## Computed values for point defects in crystals that contain bismuth: maximum shift of a host atom and outward shift of the neighbours

These are my PBEsol results from Quantum ESPRESSO for 7 point defects in crystals that contain bismuth, listing the maximum shift of a host atom and outward shift of the neighbours of each.

\begin{tabular}{lrrrr}
\hline
crystal & crystal structure & defect & max. shift of a host atom (Å) & mean outward shift of neighbours (Å) \\
\hline
NaBi3 & P6\_3/mmc & Bi vacancy, cell of 23 atoms & 0.3 & -0.044 \\
Bi2SeO2 & I4/mmm & Bi vacancy, cell of 24 atoms & 0.1 & 0.145 \\
Sc2InBiN4 & P4/mmm & Bi vacancy, cell of 31 atoms & 0.1 & 0.046 \\
LiMgBi & half-Heusler & Bi vacancy, cell of 23 atoms & 0.2 & -0.055 \\
RbBi2 & cubic Laves & Rb vacancy, cell of 23 atoms & 0.2 & -0.023 \\
YPtBi & R3m & Pt-on-Y antisite, −1.5\% biaxial strain in the (111) plane, cell of 24 atoms & 0.1 & -0.070 \\
ScAlBi2O6 & R3 & Bi vacancy (site 2 of 2), cell of 29 atoms & 0.4 & 0.138 \\
\hline
\end{tabular}

As far as I can tell, the outward shift of the neighbours doesn't follow the maximum shift of a host atom here, in either direction. I get the largest outward shift of the neighbours for the Bi vacancy in Bi2SeO2, 0.145 Å, and the smallest outward shift of the neighbours for the Pt-on-Y antisite in YPtBi, −0.070 Å.